This table gives the mean nearest-neighbour distance and density of 15 crystals that contain indium. The values are results of calculations with SevenNet-0+D3(BJ) in SevenNet 0.13.0. The mean atomic mass depends only on the formula. It is therefore not an outcome of the calculations.

| crystal | mean nearest-neighbour distance (Å) | density (g/cm³) | mean atomic mass (u) |
|---|---|---|---|
| ScInCu2O4 (C2/m) | 1.92 | 5.5 | 43.9 |
| LaInO3 (R-3c) | 2.20 | 7.1 | 60.3 |
| YSc4InN6 (Cm) | 2.23 | 5.4 | 39.0 |
| YScInN3 (I4mm) | 2.28 | 6.2 | 48.5 |
| YIn3N4 (Pm-3m) | 2.37 | 7.6 | 61.2 |
| InCuGeSe4 (I-4) | 2.43 | 5.4 | 81.0 |
| Ga7InSe8 (P3m1) | 2.48 | 5.0 | 77.2 |
| Ga3In3Se4S2 (Cm) | 2.50 | 5.0 | 77.8 |
| InP (zinc blende) | 2.55 | 4.7 | 72.9 |
| In5As4P (R3m) | 2.61 | 5.4 | 90.5 |
| Ga3InTe4 (P3m1) | 2.62 | 5.6 | 104.3 |
| In4TeSeS2 (P3m1) | 2.64 | 5.3 | 91.2 |
| GaInTe2 (R3m) | 2.70 | 5.6 | 109.9 |
| Cs2AlInBr2Cl4 (I4/mmm) | 2.74 | 3.6 | 70.9 |
| InBiTe3 (C2/m) | 3.01 | 7.4 | 141.3 |

The mean nearest-neighbour distance and the mean atomic mass tend to rise together. Where the mean nearest-neighbour distance is larger, the mean atomic mass is mostly higher too. Not every pair follows this. Cs2AlInBr2Cl4 has a mean nearest-neighbour distance of 2.74 Å, and InCuGeSe4 one of 2.43 Å. The mean atomic mass of Cs2AlInBr2Cl4 is lower, however, at 70.9 u compared with 81.0 u. The mean nearest-neighbour distance reaches its maximum for InBiTe3 and its minimum for ScInCu2O4. The two values are 3.01 Å and 1.92 Å.